# Longitudinal speed of sound, shear modulus, Debye temperature and band gap across crystals of space group Amm2

The table lists 8 crystals of space group Amm2 with their longitudinal speed of sound, shear modulus, Debye temperature and band gap. All values come from r2SCAN calculations run in GPAW.

```
crystal     longitudinal speed of sound (km/s)  shear modulus (GPa)  elastic Debye temperature (K)  band gap (eV)
Cd4Te3Se                                   3.3                   15                            168           0.82
ZnCd3Te3S                                  3.5                   16                            183           0.44
Cd4SeS3                                    4.0                   17                            209           1.27
Ga2In2AsP3                                 5.2                   41                            342           1.01
AlB3Sb4                                    5.5                   62                            402           0.19
Si5Ge2Sn                                   6.5                   57                            454           0.36
Al2Ga2AsP3                                 6.6                   51                            455           1.71
AlB3As4                                    7.0                   87                            564           0.74
```

AlB3As4 has the highest Debye temperature here, 564 K. Cd4Te3Se has the lowest, 168 K. Line the crystals up by longitudinal speed of sound. That same line-up also orders them by Debye temperature, all the way through. Take the 3 crystals that contain cadmium as one group. Their Debye temperature averages 187 K. Everything else averages 443 K.